**Density, formation energy and volume per atom for a set of crystals of space group C2/m**

Below are density, formation energy and volume per atom for 10 crystals of space group C2/m. These are calculated values, obtained with r2SCAN in VASP 6.6.1. The mean atomic mass is not a calculated result. It follows from the formula.

\begin{tabular}{lrrrr}
\hline
crystal & density (g/cm³) & mean atomic mass (u) & formation energy (eV/atom) & volume per atom (Å³) \\
\hline
Nb2Se5 & 4.01 & 83.0 & -0.554 & 34.4 \\
Cd5Te3Se2 & 7.00 & 110.3 & -0.478 & 26.2 \\
Ti5Te8 & 6.17 & 96.9 & -0.854 & 26.1 \\
Ta2O5 & 5.99 & 63.1 & -2.958 & 17.5 \\
Co2NiPtSi8 & 6.18 & 49.7 & -0.429 & 13.3 \\
LaSc4InN6 & 5.55 & 43.1 & -1.624 & 12.9 \\
Sr2HfRuO6 & 7.11 & 55.1 & -2.914 & 12.9 \\
Sc5In2N7 & 5.55 & 39.5 & -1.545 & 11.8 \\
NbMoO4 & 6.13 & 42.1 & -2.378 & 11.4 \\
Hf2Ti3NbN6 & 8.95 & 56.5 & -1.842 & 10.5 \\
\hline
\end{tabular}

The mean atomic mass and the volume per atom tend to increase together in this table. An exception: Hf2Ti3NbN6 has a higher mean atomic mass than LaSc4InN6 (56.5 u against 43.1 u), yet its volume per atom of 10.5 Å³ is smaller than the 12.9 Å³ of LaSc4InN6. Of all crystals listed, Nb2Se5 has the largest volume per atom (34.4 Å³) and Hf2Ti3NbN6 the smallest (10.5 Å³).